**Films with (100) faces with their calculated mean nearest-neighbour distance and surface energy**

Listed are 9 films with (100) faces and their mean nearest-neighbour distance and surface energy. The calculations used SevenNet-0 and were carried out in SevenNet 0.13.0.

| crystal | crystal structure | film | mean nearest-neighbour distance (Å) | surface energy (J/m²) |
|---|---|---|---|---|
| NaAs(100) | P2_12_12_1 | 5.9 Å | 2.70 | 0.3 |
| K2MgCl4(100) | I4/mmm | 12.3 Å | 2.69 | 0.2 |
| TiSiGe(100) | C2/c | 8.5 Å | 2.59 | 1.0 |
| RuRe3(100) | Imm2 | 5.5 Å | 2.55 | 2.8 |
| AlCu(100) | C2/m | 8.9 Å | 2.45 | 1.1 |
| Nb2CN(100) | Imm2 | 7.4 Å | 2.15 | 2.0 |
| HfNbO4(100) | P-42_1m | 7.2 Å | 1.97 | 0.9 |
| ZnGeO3(100) | Pnma | 10.1 Å | 1.90 | 0.7 |
| TiO2(100) | P4_2/mnm | 6.9 Å | 1.88 | 0.6 |

The surface energy and the mean nearest-neighbour distance show no clear relation in this table.